This table summarises the change in volume per atom and distance to the site's neighbours of 7 point defects in crystals that contain iron. Each value comes from a MACE-MPA-0 calculation run in MACE 0.3.16.

```
crystal      crystal structure                                             defect  change in volume (%)  mean distance to neighbours (Å)
FeCo                 CsCl type                         Si-doped, cell of 32 atoms                -0.391                            2.475
Fe                        R-3m  11.1% Co, +4.5% biaxial strain in the (111) plane                -0.371                            2.498
Fe2Ni5                    Immm                                              4% Co                 0.060                            2.500
FeNi3               Cu3Au type                                           12.5% Zn                 0.211                            2.532
Fe2CoNi3Pt2               C2/m                                           12.5% Zn                 0.250                            2.646
LiFeAs                  P4/nmm                                             25% Ga                 1.259                            2.735
Fe3Ge                    Fm-3m                         Sn-doped, cell of 32 atoms                 1.767                            2.589
```

As a rule, though not in every case, the change in volume per atom is larger where the distance to the site's neighbours is larger. The tendency does not hold for Fe2CoNi3Pt2 with 12.5% Zn and Sn-doped Fe3Ge. The distance to the site's neighbours is 2.646 Å for Fe2CoNi3Pt2 with 12.5% Zn and 2.589 Å for Sn-doped Fe3Ge, while the change in volume per atom is 0.250 % and 1.767 % respectively, so the change in volume per atom of Fe2CoNi3Pt2 with 12.5% Zn is smaller. The largest distance to the site's neighbours in the table belongs to LiFeAs with 25% Ga, at 2.735 Å, and the smallest to Si-doped FeCo, at 2.475 Å.